# Table of formation energy, effective hole mass and band gap for crystals that contain zinc

The table holds calculated formation energy, effective hole mass and band gap. It covers 11 crystals that contain zinc. The method is vdW-DF-cx, and the program is SIESTA.

```
crystal,structure,formation energy (eV/atom),hole mass (mₑ),band gap (eV)
CaZnTe2,R-3m,-0.89,0.365,0.516
Mg2ZnHgTe4,Cm,-0.52,0.404,1.099
Zn4TeSe3,P-43m,-0.53,0.210,1.104
Ca2Zn5O7,R3m,-2.03,0.957,1.194
Mg2ZnCdSe4,Cm,-0.94,0.338,1.504
Mg2Zn3O5,I-4m2,-2.15,0.973,1.511
Mg5Zn3Se7S,R3m,-1.06,0.443,1.704
Zn4Si2GeSnN8,P1,-0.72,0.628,1.944
Li2ZnO2,P2_1/c,-1.75,1.097,2.258
Mg5Zn2O7,Immm,-2.54,1.610,2.564
Sc4ZnCdO8,F-43m,-3.14,0.946,3.078
```

The formation energy ranges from -3.14 eV/atom for Sc4ZnCdO8 to -0.52 eV/atom for Mg2ZnHgTe4. Crystals with a higher formation energy mostly have a smaller effective hole mass.

Compare Li2ZnO2 with Sc4ZnCdO8. The formation energy of Li2ZnO2, -1.75 eV/atom, is higher than the -3.14 eV/atom of Sc4ZnCdO8. The effective hole mass of Li2ZnO2, 1.097 mₑ, is larger than the 0.946 mₑ of Sc4ZnCdO8. This goes against the tendency. The 5 crystals that contain oxygen have a mean formation energy of -2.32 eV/atom. The others have a mean of -0.78 eV/atom.

Not every crystal listed here is known to be synthesizable. Some are hypothetical.